For 9 sheets that contain selenium, we calculated the interlayer binding energy, mean nearest-neighbour distance and minimum direct gap with LDA, using CP2K. The results are given below.

| crystal | form | binding energy of the two layers (J/m²) | mean nearest-neighbour distance (Å) | minimum direct gap (eV) |
|---|---|---|---|---|
| BiSbTeSe2 | turned 180°, Se over Se | 0.108 | 2.88 | 0.83 |
| Bi2Se3 | parallel, Se over Se | 0.111 | 2.87 | 0.67 |
| InSe | turned 180°, Se over Se | 0.076 | 2.62 | 1.26 |
| GaSbSe2S | parallel, Se over S | 0.107 | 2.60 | 1.07 |
| MoTeSe | turned 180°, Te over a hollow | 0.202 | 2.58 | 0.86 |
| In2SeS | turned 180°, S over Se | 0.077 | 2.56 | 1.31 |
| GaInSe2 | parallel, Se over Ga | 0.153 | 2.54 | 1.08 |
| MoSe2 | turned 180°, Se over a hollow | 0.191 | 2.51 | 1.60 |
| Ga2SeS | turned 180°, Se over S | 0.077 | 2.38 | 1.89 |

Crystals with a larger minimum direct gap tend to have a smaller mean nearest-neighbour distance. InSe departs from this trend. Its minimum direct gap is larger than that of MoTeSe (1.26 eV against 0.86 eV), yet its mean nearest-neighbour distance is larger (2.62 Å against 2.58 Å). Separating the 3 crystals that contain sulfur from the rest gives a mean minimum direct gap of 1.42 eV for this group and 1.05 eV for the remainder.